### Crystals of space group P6_3mc, with density and volume per atom

We calculated the density and volume per atom of 9 crystals of space group P6_3mc with rev-vdW-DF2, using CP2K 2026.2. The table collects the results.

| crystal | density (g/cm³) | volume per atom (Å³) |
|---|---|---|
| SnSeS | 5.250 | 24.22 |
| TaSeS | 7.687 | 21.02 |
| ZrSeS | 4.684 | 23.90 |
| MoSeS | 5.890 | 19.45 |
| SrIn2SbP | 5.051 | 30.90 |
| KSnAs | 3.973 | 32.42 |
| PtS2 | 7.408 | 19.37 |
| HfS2 | 6.038 | 22.24 |
| WS2 | 7.692 | 17.84 |

The volume per atom ranges from 17.84 Å³ for WS2 up to 32.42 Å³ for KSnAs. Crystals with a higher density mostly have a smaller volume per atom.

Compare SnSeS and ZrSeS. The density of SnSeS is higher, 5.250 g/cm³ against 4.684 g/cm³, but its volume per atom is larger: 24.22 Å³ against 23.90 Å³. The larger volume per atom of SnSeS would lower its density, but its atoms are heavier, 76.58 u on average against 67.42 u for ZrSeS. Since density is mean atomic mass over volume per atom, that is enough to make SnSeS the denser crystal.